## Calculated elastic constant C44, elastic constant C11 and volume per atom for crystals that contain zinc

For 11 crystals that contain zinc, elastic constant C44, elastic constant C11 and volume per atom were computed at the PBEsol level with the unnamed plane-wave code, as listed below.

| crystal | C44 (GPa) | C11 (GPa) | volume per atom (Å³) |
|---|---|---|---|
| Zn3PbTe4 (P6_3mc) | 0.8 | 48 | 31.8 |
| K2ZnCdAs2 (P-6m2) | 13.5 | 90 | 27.8 |
| Mg2ZnHgTe4 (I-42m) | 18.7 | 52 | 32.2 |
| Zn2CdO3 (P6_3mc) | 21.3 | 161 | 13.1 |
| Ac2ZnPb (Heusler) | 22.2 | 58 | 31.7 |
| La2MnZnO6 (R-3) | 33.5 | 246 | 11.6 |
| ZnSnO3 (R32) | 52.5 | 273 | 11.4 |
| HfZn2 (cubic Laves) | 66.1 | 210 | 15.8 |
| MgZn4O5 (I-4m2) | 66.2 | 215 | 11.8 |
| ZnAg (CsCl type) | 67.2 | 125 | 15.1 |
| Mg5ZnO6 (P4/mmm) | 131.8 | 326 | 9.4 |

Crystals with a higher elastic constant C44 mostly have a higher elastic constant C11 as well. ZnAg and La2MnZnO6 go against this: ZnAg has the higher elastic constant C44 (67.2 GPa against 33.5 GPa), yet its elastic constant C11 is lower, 125 GPa against 246 GPa. 3 entries contain magnesium. Their elastic constant C44 averages 72.2 GPa, compared with 34.6 GPa for the others. Mg5ZnO6 has the highest elastic constant C44 in the table, 131.8 GPa, and Zn3PbTe4 the lowest, 0.8 GPa.